**Point defects in crystals that contain barium, substitution energy and distance to the site's neighbours**

Values for substitution energy and distance to the site's neighbours of 9 point defects in crystals that contain barium come from r2SCAN calculations run in VASP.

| crystal | crystal structure | defect | substitution energy (eV) | mean distance to neighbours (Å) |
|---|---|---|---|---|
| Ba2HfTiO6 | Fm-3m | Ga-doped, cell of 40 atoms | 7.818 | 2.0627 |
| Ba2TaBiO6 | R-3 | Zr-doped, cell of 40 atoms | 0.589 | 2.0915 |
| BaAg2SnS4 | I222 | Fe-doped, cell of 32 atoms | 0.621 | 2.2883 |
| BaH2 | Pnma | Y-doped, cell of 24 atoms | 0.704 | 2.3570 |
| BaMg2P2 | P-3m1 | Cu-doped, cell of 30 atoms | 2.382 | 2.5361 |
| BaPd2 | cubic Laves | Pt-doped, cell of 24 atoms | -0.382 | 2.8224 |
| BaCd11 | I4_1/amd | Hg-doped, cell of 24 atoms | 0.111 | 3.2444 |
| BaAu5 | P6/mmm | Ca-doped, cell of 36 atoms | 0.402 | 3.5322 |
| Ba3LiN | P6_3/mmc | Al-doped, cell of 30 atoms | -0.080 | 4.0844 |

Crystals with a larger distance to the site's neighbours mostly have a lower substitution energy. Cu-doped BaMg2P2 and Zr-doped Ba2TaBiO6 go against this: Cu-doped BaMg2P2 has the larger distance to the site's neighbours (2.5361 Å vs 2.0915 Å), yet its substitution energy is higher (2.382 eV vs 0.589 eV). Another exception is Ca-doped BaAu5 against Pt-doped BaPd2. The distance to the site's neighbours of Ca-doped BaAu5 is larger, 3.5322 Å against 2.8224 Å, but its substitution energy of 0.402 eV is higher than the -0.382 eV of Pt-doped BaPd2. Ga-doped Ba2HfTiO6 and Zr-doped Ba2TaBiO6 have nearly the same distance to the site's neighbours (2.0627 Å, 2.0915 Å) but clearly different substitution energy: 7.818 eV vs 0.589 eV. Ga-doped Ba2HfTiO6 has the highest substitution energy (7.818 eV), Pt-doped BaPd2 the lowest (-0.382 eV). All defects are in the neutral state, with energies referenced to the pure elements as the source and sink of atoms.